### Calculated distance to the site's neighbours and maximum gap near the Fermi level of point defects in crystals that contain carbon

The table below lists the distance to the site's neighbours and maximum gap near the Fermi level I have calculated so far for 12 point defects in crystals that contain carbon, using PBE in GPAW 26.7.0.

| crystal | crystal structure | defect | mean distance to neighbours (Å) | max. gap near the Fermi level (eV) |
|---|---|---|---|---|
| NaLiC2 | C2 | Sr-doped, cell of 24 atoms | 3.024 | 2.8 |
| TiSiC2 | P6_3mc | 12.5% Sb | 2.119 | 1.0 |
| LiC | Immm | 25% Mg, −1.5% biaxial strain in the (100) plane | 2.169 | 2.7 |
| Al4C3 | R-3m | Cd-doped, cell of 28 atoms | 2.124 | 1.9 |
| C | – | O-doped, sheet, cell of 32 atoms | 1.488 | 0.6 |
| AlAuC2N4 | C2/m | 16.7% B | 1.343 | 2.2 |
| SiPbC2 | R3m | Bi-doped, −1% biaxial strain in the (0001) plane, cell of 28 atoms | 2.258 | 0.3 |
| Si2GeC3 | P3m1 | 6.25% Al | 1.997 | 1.9 |
| SiC | zinc blende | Bi-doped, cell of 54 atoms | 2.148 | 1.4 |
| Al2CS | R3m | Cl-doped, cell of 28 atoms | 2.555 | 0.8 |
| Si4SnC5 | P3m1 | Ga-doped, cell of 40 atoms | 2.026 | 1.0 |
| TiC | zinc blende | 25% N | 2.007 | 0.4 |

As far as these results go, there is no clear link between distance to the site's neighbours and maximum gap near the Fermi level. Although LiC with 25% Mg (2.169 Å) and Bi-doped SiC (2.148 Å) are nearly equal in distance to the site's neighbours, they differ clearly in maximum gap near the Fermi level, with 2.7 eV and 1.4 eV respectively. Of the crystals in the table, Sr-doped NaLiC2 has the largest maximum gap near the Fermi level (2.8 eV) and Bi-doped SiPbC2 the smallest maximum gap near the Fermi level (0.3 eV).